Results for crystals of space group R32: band gaps

This page gives calculated band gaps for 10 crystals of space group R32. The calculations were done in CP2K at the PBE level. The mean atomic mass is not a calculated result. It follows directly from the formula.

```
crystal	band gap (eV)	mean atomic mass (u)
Ge5Sn	0.00	80.31
LaSc2BO6	3.28	33.56
Ta3CN2	0.00	97.15
Cr3Mo3Sn2	0.00	85.16
CeIn2PbO6	0.42	67.30
In5Sn	0.00	115.47
CeAl2PbO6	0.29	49.73
CeGa2PbO6	0.32	58.28
SiPbO3	0.78	56.66
Nb3Al2Mo3	0.00	77.57
```

In the series CeAl2PbO6 0.29 eV, CeGa2PbO6 0.32 eV, CeIn2PbO6 0.42 eV, only one element changes, moving down a group, and the band gap goes up every time. On the whole, the mean atomic mass and the band gap move in opposite directions: a higher mean atomic mass tends to come with a smaller band gap. CeIn2PbO6 and CeAl2PbO6 do not follow this. The mean atomic mass of CeIn2PbO6 is higher (67.30 u versus 49.73 u), but its band gap of 0.42 eV is larger than the 0.29 eV of CeAl2PbO6. Looking at the 5 crystals that contain oxygen, their band gap averages 1.02 eV. The other crystals average 0.00 eV.